Table of maximum atomic spin moment and density of states near the Fermi level for point defects in crystals that contain selenium

CP2K calculations at the LDA level provide the maximum atomic spin moment and density of states near the Fermi level listed here for 11 point defects in crystals that contain selenium. The crystal structures had been relaxed with PBE+D3(BJ) before these calculations.

```
crystal    crystal structure                                      defect  max. spin moment of an atom (μB)  DOS within 0.4 eV of the Fermi level (states/eV per atom)
Sc2CuSeS3              P-6m2                  Sb-doped, cell of 28 atoms                              0.00                                                      0.453
VMoSeS3                 P3m1                 V vacancy, cell of 23 atoms                              0.00                                                      0.352
Ti2VSe2S4               P3m1                  Sb-doped, cell of 36 atoms                              1.19                                                      0.477
V2Te3Se                 P3m1  Te vacancy (site 3 of 3), cell of 23 atoms                              1.03                                                      0.681
ScVTe2Se2              P-6m2                   P-doped, cell of 24 atoms                              0.00                                                      0.671
VMoSe2S2                P3m1                                      25% Bi                              0.00                                                      0.411
VSe2               CdI2 type                  As-doped, cell of 27 atoms                              0.07                                                      0.686
VMoSe4                 P-6m2                  Bi-doped, cell of 24 atoms                              0.00                                                      0.675
ScVSe2S2                P3m1  S vacancy (next to 3 Sc), cell of 23 atoms                              0.96                                                      0.495
VSeS                   P-6m2  Se vacancy (site 2 of 2), cell of 35 atoms                              0.79                                                      0.621
VBiSe4                 P-6m2                  Pb-doped, cell of 24 atoms                              1.13                                                      0.643
```

Density of states near the Fermi level ranges from 0.352 states/eV per atom for the V vacancy in VMoSeS3 to 0.686 states/eV per atom for As-doped VSe2. There is no clear link between density of states near the Fermi level and maximum atomic spin moment among these crystals. For the Te vacancy in V2Te3Se, density of states near the Fermi level is 0.681 states/eV per atom and maximum atomic spin moment is 1.03 μB. For As-doped VSe2, density of states near the Fermi level is nearly the same at 0.686 states/eV per atom, while maximum atomic spin moment is clearly different at 0.07 μB. A mean density of states near the Fermi level of 0.468 states/eV per atom is found for the 6 crystals that contain sulfur, against 0.671 states/eV per atom for the others.